Surface energy, mean nearest-neighbour distance and band gap results for films with (110) faces

This record gives calculated surface energy, mean nearest-neighbour distance and band gap for 7 films with (110) faces. The calculations were run in CP2K with PBE+D4.

```
crystal       crystal structure    film  surface energy (J/m²)  mean nearest-neighbour distance (Å)  band gap (eV)
KCl(110)              CsCl type  13.6 Å                  0.267                                3.262          4.260
CaSO4(110)                F-43m   9.0 Å                  0.428                                1.605          3.918
GaP(110)            zinc blende   7.7 Å                  1.077                                2.344          1.267
CdSe(110)           zinc blende  10.9 Å                  0.452                                2.628          1.264
SrCaSbI(110)             P4/mmm   9.9 Å                  0.375                                3.181          0.477
CuSe(110)           zinc blende   3.8 Å                  0.666                                2.307          0.000
TeSe(110)                P4/mmm  11.6 Å                  0.364                                2.891          0.000
```

- The surface energy was highest for GaP(110) (1.077 J/m²) and lowest for KCl(110) (0.267 J/m²).
- In most cases, the crystals with the larger mean nearest-neighbour distance showed the lower surface energy.
- Against the tendency, GaP(110) shows a larger mean nearest-neighbour distance than CaSO4(110) (2.344 Å vs. 1.605 Å), while its surface energy is higher (1.077 J/m² vs. 0.428 J/m²).
- GaP(110) (2.344 Å) and CuSe(110) (2.307 Å) were nearly equal in mean nearest-neighbour distance. The surface energy, however, was 1.077 J/m² for GaP(110) and 0.666 J/m² for CuSe(110).